### Calculated maximum atomic spin moments for crystals that contain oxygen

For 15 crystals that contain oxygen we have calculated the maximum atomic spin moments with TPSS, using VASP 6.6.1, and the results are collected in the following table. Before these calculations were made, the crystal structures had been relaxed with a different method, PBE. Only the mean atomic mass stands apart from the calculated values, because it is determined by the formula.

| crystal | mean atomic mass (u) | max. spin moment of an atom (μB) |
|---|---|---|
| NbVO4 (Imm2) | 34.6 | 1.6 |
| LiLa2RuO6 (P2_1/c) | 48.2 | 1.9 |
| HfTi2VO8 (Cm) | 37.8 | 0.9 |
| MnSnO3 (R-3) | 44.3 | 4.4 |
| Ba2TiRuO6 (P4/mmm) | 52.0 | 1.2 |
| Sr3FeWO7 (I4mm) | 51.2 | 3.5 |
| Sr3Ru2O7 (I4/mmm) | 48.1 | 1.4 |
| BaSr2Ru3O9 (Cmmm) | 50.7 | 1.4 |
| BaSrRu2O6 (Imm2) | 52.3 | 1.4 |
| ZnCoO2 (P3m1) | 39.1 | 2.5 |
| Ti3VO8 (Cm) | 26.9 | 0.9 |
| Fe3Au3O8 (R32) | 63.3 | 2.5 |
| TiNb2RuO8 (P2/m) | 38.6 | 0.5 |
| Sr2TiRuO6 (I4/m) | 42.0 | 1.4 |
| NbCrO4 (I-4m2) | 34.8 | 2.8 |

Comparing the maximum atomic spin moment with the mean atomic mass, we find no clear pattern connecting the two for these crystals. In the table, MnSnO3 has the largest maximum atomic spin moment and TiNb2RuO8 the smallest, with values of 4.4 μB and 0.5 μB respectively. Among the crystals, 5 contain titanium. Their maximum atomic spin moment averages 1.0 μB, and that of the others averages 2.3 μB.